I ran PBE calculations in GPAW for 8 crystals that contain zinc, and the table gives the minimum direct gaps that came out of them. Before these calculations, I relaxed the crystal structures with PBEsol. I did not calculate the mean atomic mass. It comes directly from the chemical formula.

| crystal | minimum direct gap (eV) | mean atomic mass (u) |
|---|---|---|
| ZnBe3O4 (Pm) | 3.7 | 20 |
| ZnIn4CdSe8 (C2) | 0.9 | 91 |
| ZnCu2SiS4 (I-4) | 1.6 | 44 |
| ZnGe2SnN4 (Cm) | 0.8 | 48 |
| Zn2Cd3Hg3Se8 (Cmm2) | 0.1 | 106 |
| ZnCdTe2 (P3m1) | 0.8 | 108 |
| Sc2Zn2AlGaO8 (Pm) | 2.8 | 32 |
| MgZnHg2S4 (Pmm2) | 0.8 | 77 |

The minimum direct gap ranges from 0.1 eV for Zn2Cd3Hg3Se8 to 3.7 eV for ZnBe3O4. On the whole, the mean atomic mass is lower where the minimum direct gap is larger, though not in every case. Compare ZnIn4CdSe8 with ZnGe2SnN4. Although ZnIn4CdSe8 has the larger minimum direct gap, 0.9 eV against 0.8 eV, its mean atomic mass of 91 u is higher than that of ZnGe2SnN4, 48 u.